### Crystals of space group C2/m that contain antimony: maximum zone-centre phonon frequency without LO shift, mean nearest-neighbour distance and minimum optical phonon frequency

The maximum zone-centre phonon frequency without LO shift, mean nearest-neighbour distance and minimum optical phonon frequency below were calculated for 14 crystals of space group C2/m that contain antimony with PET-OMat-S, using UPET.

```
crystal     max. phonon at Γ, no LO shift (cm⁻¹)  mean nearest-neighbour distance (Å)  min. optical phonon at Γ (cm⁻¹)
K2BiSbS4                                   246.0                               2.9150                           -48.09
MnRhSb6                                    248.8                               2.6371                            60.51
MnCoSb6                                    259.4                               2.5642                            64.89
K2BiSbTe4                                  138.5                               3.2429                            42.56
Tl2BiSbTe4                                 121.9                               3.2089                            29.36
AlRuSb2O6                                  714.7                               1.9569                          -322.72
Ga2Pd3Sb2                                  205.4                               2.5741                            53.87
Zr2Si3Sb                                   377.6                               2.6114                            87.55
ScAlSb2O6                                  812.6                               1.9704                          -306.19
Ca4NbSbS8                                  362.0                               2.5792                          -122.98
Ga2Pt3Sb2                                  192.9                               2.5872                            42.49
Ru3OsSb8                                   230.9                               2.6538                            66.49
Bi3Sb4Br3                                  155.1                               2.9459                           -50.15
GaIn5Sb6                                   137.1                               2.9796                           -33.80
```

Of all entries, K2BiSbTe4 has the largest mean nearest-neighbour distance (3.2429 Å) and AlRuSb2O6 the smallest (1.9569 Å). By and large, the crystals with the higher maximum zone-centre phonon frequency without LO shift are those with the smaller mean nearest-neighbour distance. K2BiSbS4 and Ga2Pt3Sb2 break the pattern. The maximum zone-centre phonon frequency without LO shift of K2BiSbS4 is higher (246.0 cm⁻¹ against 192.9 cm⁻¹), but its mean nearest-neighbour distance is larger (2.9150 Å against 2.5872 Å). MnRhSb6 and Ga2Pd3Sb2 are another exception. MnRhSb6 has the higher maximum zone-centre phonon frequency without LO shift (248.8 cm⁻¹ against 205.4 cm⁻¹), yet its mean nearest-neighbour distance is larger than that of Ga2Pd3Sb2 (2.6371 Å against 2.5741 Å). Any negative value in the table is an imaginary frequency, which shows that the structure is not stable in this form.